Listed here are 12 crystals that contain tellurium together with their shear modulus, longitudinal speed of sound and maximum zone-centre phonon frequency without LO shift, each calculated with PBE in SIESTA 5.4.2.

```
crystal     structure  shear modulus (GPa)  longitudinal speed of sound (km/s)  max. phonon at Γ, no LO shift (cm⁻¹)
Li5GaTeN2      P4/mmm                21.04                                 4.6                                 770.4
Mg3TeSeS         Imm2                15.87                                 4.6                                 331.6
Sc2Te2Se        P-6m2                16.62                                 4.0                                 292.8
Ti4TeSe3        P-6m2                67.44                                 5.6                                 254.9
MgZnCd2Te4         Cm                14.03                                 3.4                                 252.9
MgCd2HgTe4         Cm                12.82                                 3.1                                 245.1
ZnCdTe2        Pmc2_1                16.85                                 3.5                                 184.7
ZnTe         wurtzite                22.11                                 3.8                                 177.1
K4SnTe4         P-43m                 5.49                                 2.5                                 175.9
Cd2HgTe3        I-4m2                11.98                                 3.0                                 152.3
CdHg4Te5        I-4m2                14.85                                 2.8                                 150.1
BaTe        rock salt                17.65                                 3.3                                  92.2
```

Crystals with a higher maximum zone-centre phonon frequency without LO shift tend to have a higher longitudinal speed of sound as well. The tendency does not hold for K4SnTe4 and BaTe. Although the maximum zone-centre phonon frequency without LO shift of K4SnTe4 is higher (175.9 cm⁻¹, compared with 92.2 cm⁻¹), its longitudinal speed of sound of 2.5 km/s is lower than the 3.3 km/s of BaTe. The same departure is seen for MgZnCd2Te4 relative to ZnTe. Although MgZnCd2Te4 has the higher maximum zone-centre phonon frequency without LO shift (252.9 cm⁻¹ against 177.1 cm⁻¹ for ZnTe), its longitudinal speed of sound, 3.4 km/s, is lower than that of ZnTe, which is 3.8 km/s. For ZnTe and K4SnTe4 the maximum zone-centre phonon frequency without LO shift is 177.1 cm⁻¹ and 175.9 cm⁻¹, nearly equal, whereas the longitudinal speed of sound is clearly different, 3.8 km/s and 2.5 km/s.

Whether each of these crystals can be made is not settled by such calculations, and several exist only on paper.